Here we turn to 9 sheets that contain molybdenum. Their band gap and effective hole mass, as calculated with PBE+D3(BJ) in the unnamed code, are listed in the table that follows.

| crystal | form | band gap (eV) | hole mass (mₑ) |
|---|---|---|---|
| MoS2 | single layer | 1.778 | 0.58 |
| MoSe2 | 3 layers | 0.928 | 0.93 |
| Mo3Se2S4 | single layer | 1.706 | 0.64 |
| WMoSe4 | 4 layers | 0.895 | 0.86 |
| W2MoSeS5 | 2 layers | 1.257 | 0.94 |
| WMoSe2S2 | 5 layers | 0.864 | 0.79 |
| Mo3TeSeS4 | 3 layers | 0.552 | 1.35 |
| NbReMoS6 | 3 layers | 0.638 | 0.92 |
| WMoSe3S | single layer | 1.531 | 0.55 |

In the table, MoS2 has the largest band gap and Mo3TeSeS4 the smallest, with values of 1.778 eV and 0.552 eV respectively. We can see a general tendency here: where the band gap is larger, the effective hole mass is mostly smaller. The tendency does not hold for W2MoSeS5 and WMoSe2S2. With a larger band gap (1.257 eV against 0.864 eV), W2MoSeS5 still has a larger effective hole mass (0.94 mₑ against 0.79 mₑ).